Mean nearest-neighbour distance and density of states near the Fermi level of crystals of three elements

This report covers 7 crystals of three elements. Their mean nearest-neighbour distance and density of states near the Fermi level were obtained from r2SCAN calculations carried out with VASP 6.6.1. Unlike the other columns, the mean atomic mass needs no calculation. It follows from the formula.

```
crystal         structure  mean nearest-neighbour distance (Å)  mean atomic mass (u)  DOS within 0.2 eV of the Fermi level (states/eV per atom)
TaNbIr2            P4/mmm                                2.794                   165                                                       0.76
Ti2GaC           P6_3/mmc                                2.288                    44                                                       0.32
CuAuSn             I4/mmm                                2.687                   126                                                       0.28
TaWMo                Fmm2                                2.730                   154                                                       0.47
VGaS2                R-3m                                2.420                    46                                                       0.51
NaWO3    cubic perovskite                                2.104                    51                                                       0.20
Fe3TeO6                R3                                1.990                    39                                                       0.78
```

In this table the density of states near the Fermi level and the mean atomic mass show no clear relation to each other.